Please find below the mean nearest-neighbour distance and surface energy of 17 films with (100) faces, which I calculated with EAM in LAMMPS 22 Jul 2025.

| crystal | crystal structure | film | mean nearest-neighbour distance (Å) | surface energy (J/m²) |
|---|---|---|---|---|
| TiAu3(100) | I4/mmm | 8.5 Å | 2.825 | 1.075 |
| TiAu4(100) | I4/m | 12.9 Å | 2.809 | 1.185 |
| TiAl2(100) | Cmmm | 5.9 Å | 2.786 | 1.041 |
| TiW(100) | Cmmm | 11.0 Å | 2.765 | 2.252 |
| TaW(100) | Cmmm | 8.1 Å | 2.754 | 2.651 |
| TaMo(100) | Cmmm | 11.3 Å | 2.751 | 2.490 |
| Ta2WMo2(100) | C2/m | 19.6 Å | 2.735 | 2.375 |
| TiW4(100) | C2/m | 19.4 Å | 2.713 | 3.164 |
| Au(100) | I4/mmm | 5.1 Å | 2.678 | 1.433 |
| Pd3Pt2(100) | C2/m | 8.1 Å | 2.669 | 1.975 |
| ReW4(100) | C2/m | 6.5 Å | 2.660 | 2.927 |
| Al2Cu(100) | I4/mcm | 12.1 Å | 2.511 | 1.306 |
| CoNiPd(100) | I4mm | 3.9 Å | 2.482 | 1.994 |
| AlCu(100) | C2/m | 4.0 Å | 2.481 | 1.196 |
| TiFe3Co2(100) | Cmmm | 4.0 Å | 2.469 | 1.784 |
| FeCoNi(100) | Imm2 | 4.9 Å | 2.452 | 2.016 |
| NiCu2(100) | C2/m | 3.8 Å | 2.450 | 2.481 |

At 3.164 J/m², the surface energy of TiW4(100) is the highest in the table. That of TiAl2(100), at 1.041 J/m², is the lowest. In this table, the surface energy and the mean nearest-neighbour distance do not appear to be related in any clear way. Averaged over the 5 crystals that contain tungsten, the surface energy is 2.674 J/m². For the remaining crystals it is 1.665 J/m².